For 17 point defects in crystals that contain oxygen, outward shift of the neighbours, maximum shift of a host atom and gap between filled and empty levels were calculated with r2SCAN in the unnamed plane-wave code. The table sums up what came out.

```
crystal     crystal structure                                               defect  mean outward shift of neighbours (Å)  max. shift of a host atom (Å)  gap between filled and empty levels (eV)
Lu2Si2O7             P4_12_12            O vacancy (site 2 of 4), cell of 43 atoms                                  −0.2                           0.22                                      3.38
ScZn3GaO6                 R3m            O vacancy (site 1 of 6), cell of 32 atoms                                  −0.1                           0.13                                      2.35
Sr2HfSnO6                C2/m            O vacancy (4-fold site), cell of 29 atoms                                  −0.1                           0.42                                      3.04
MgZn2O3                  P3m1            O vacancy (site 5 of 6), cell of 35 atoms                                  −0.1                           0.32                                      1.32
HfSiO4               I4_1/amd                  Si-on-Hf antisite, cell of 36 atoms                                   0.0                           0.35                                      4.09
Mg3ZnO4                  Cmmm    Zn-on-Mg antisite (site 2 of 2), cell of 32 atoms                                   0.0                           0.02                                      3.96
KLi4NbO5                  P-1            O vacancy (site 3 of 5), cell of 43 atoms                                   0.1                           0.14                                      1.38
K2TaNbO6               P4/mmm  O vacancy (next to 1 Nb and 1 Ta), cell of 29 atoms                                   0.1                           0.10                                      0.00
Mg2ZnO3                 P-3m1                         Zn vacancy, cell of 23 atoms                                   0.1                           0.10                                      0.00
MgZnSiO4                 Imma                         Zn vacancy, cell of 27 atoms                                   0.1                           0.14                                      0.00
NaLiTaNbO6                 R3                         Li vacancy, cell of 39 atoms                                   0.1                           0.14                                      0.00
ZrTi2Pb3O9               Pmm2            O vacancy (site 2 of 6), cell of 29 atoms                                   0.1                           0.22                                      0.61
NbVO5                      Cm                   Nb-on-V antisite, cell of 28 atoms                                   0.1                           0.18                                      2.10
SrHfO3                   Pnma                         Hf vacancy, cell of 39 atoms                                   0.1                           0.35                                      0.00
LiNbO3                    R3c                         Li vacancy, cell of 39 atoms                                   0.1                           0.15                                      0.00
MgZnO2                    R3m                         Mg vacancy, cell of 27 atoms                                   0.2                           0.22                                      0.00
Ba4Cu2S3O3                 Cm           Ba vacancy (site 4 of 4), cell of 35 atoms                                   0.3                           0.62                                      0.08
```

For gap between filled and empty levels, the mean is 2.49 eV across the 3 crystals that contain silicon and 1.06 eV across the others. Sorting by outward shift of the neighbours mostly sorts by gap between filled and empty levels in reverse: crystals with a larger outward shift of the neighbours generally show a smaller gap between filled and empty levels. The trend breaks for the Ba vacancy in Ba4Cu2S3O3 and the O vacancy in K2TaNbO6. With 0.3 Å against 0.1 Å, the outward shift of the neighbours of the Ba vacancy in Ba4Cu2S3O3 is larger, while its gap between filled and empty levels of 0.08 eV is larger than the 0.00 eV of the O vacancy in K2TaNbO6.